**Mean nearest-neighbour distance, density, net spin moment per atom and formation energy in crystals that contain gadolinium, calculated values**

Listed below are 10 crystals that contain gadolinium with their mean nearest-neighbour distance, density, net spin moment per atom and formation energy, all calculated in the unnamed code with PBEsol.

| crystal | structure | mean nearest-neighbour distance (Å) | density (g/cm³) | net moment per atom (μB) | formation energy (eV/atom) |
|---|---|---|---|---|---|
| Gd3YSc4O12 | Pm | 2.1125 | 6.327 | 1.050 | −3.6085 |
| Gd3GaO6 | Cm | 2.0671 | 7.139 | 2.100 | −2.9755 |
| GdY3Ga4O12 | Pm | 2.0312 | 6.764 | 0.350 | −2.8031 |
| Gd4BiSbO4 | P4/mmm | 2.4901 | 8.536 | 2.789 | −2.7353 |
| GdYN2 | P-6m2 | 2.3169 | 6.650 | 1.750 | −1.6586 |
| Gd4BiSbS4 | P4/mmm | 2.8509 | 6.846 | 2.771 | −1.3856 |
| GdYGe2 | Amm2 | 2.8027 | 7.277 | 1.792 | −0.9519 |
| GdNi5 | P6/mmm | 2.4620 | 9.514 | 1.383 | −0.3118 |
| Th2GdFe9 | R3m | 2.5715 | 10.487 | 1.962 | −0.0428 |
| ThGd | CsCl type | 3.4027 | 10.658 | 3.568 | 0.1631 |

The highest formation energy is found for ThGd and the lowest for Gd3YSc4O12, with 0.1631 eV/atom and −3.6085 eV/atom. In most cases, a crystal with a higher formation energy also has a higher density. One exception is GdYN2. It has a higher formation energy than Gd3GaO6, −1.6586 eV/atom against −2.9755 eV/atom, but a lower density, 6.650 g/cm³ against 7.139 g/cm³. The 4 crystals that contain oxygen have a mean formation energy of −3.0306 eV/atom. The others average −0.6979 eV/atom.

Such calculations leave open whether all of these crystals can be made. Several are known only on paper.